**Maximum gap near the Fermi level and substitution energy for a set of point defects in crystals that contain indium**

The maximum gap near the Fermi level and substitution energy of 16 point defects in crystals that contain indium were computed with r2SCAN in VASP. The table collects the results.

```
crystal       crystal structure                             defect  max. gap near the Fermi level (eV)  substitution energy (eV)
In3AsP2                    Pmm2         Ge-doped, cell of 24 atoms                               0.232                      1.57
Ga2InAs2P                  P3m1         Cd-doped, cell of 24 atoms                               0.331                      0.76
ScInSe2                     R3m         Sb-doped, cell of 52 atoms                               0.390                      2.13
AlGa2In3N6                   Cm         Hg-doped, cell of 36 atoms                               0.442                      4.70
InCuSe2                   P-4m2         Pb-doped, cell of 32 atoms                               0.443                      1.20
GaIn5N6                    P31m         Mg-doped, cell of 36 atoms                               0.518                     -0.06
InCuO2                     R-3m         Al-doped, cell of 28 atoms                               0.803                     -3.36
InBi2SbTe4S2                  –  Mg-doped, sheet, cell of 20 atoms                               1.044                     -0.75
Y2ScInN4                    R3m         Si-doped, cell of 32 atoms                               1.095                      0.17
Zn3AlInO6                   R3m         Tl-doped, cell of 44 atoms                               1.135                      3.04
AlGa2InP4                 P-42m         Ge-doped, cell of 32 atoms                               1.207                      1.94
Sc3Ga2InN6                 P3m1          S-doped, cell of 48 atoms                               1.472                      1.96
Al4GaInAs6                 C222         Sb-doped, cell of 24 atoms                               1.507                      0.94
Sc4In3N7                   C2/m         Sn-doped, cell of 28 atoms                               1.752                      1.17
In2Si2O7                  Fd-3m         Zn-doped, cell of 44 atoms                               2.707                      1.84
Al5InN6                    P31m         Zn-doped, cell of 36 atoms                               2.979                      4.68
```

The substitution energy ranges from -3.36 eV for Al-doped InCuO2 to 4.70 eV for Hg-doped AlGa2In3N6. Across the table, the maximum gap near the Fermi level does not predict the substitution energy in any clear way. With almost equal maximum gaps near the Fermi level (0.442 eV and 0.443 eV), Hg-doped AlGa2In3N6 and Pb-doped InCuSe2 still differ in substitution energy: 4.70 eV against 1.20 eV. Crystals that contain aluminium (5 of them) have a mean substitution energy of 3.06 eV, compared with 0.60 eV for the others.

Defect energies are given for neutral defects, with atoms exchanged with the pure elements.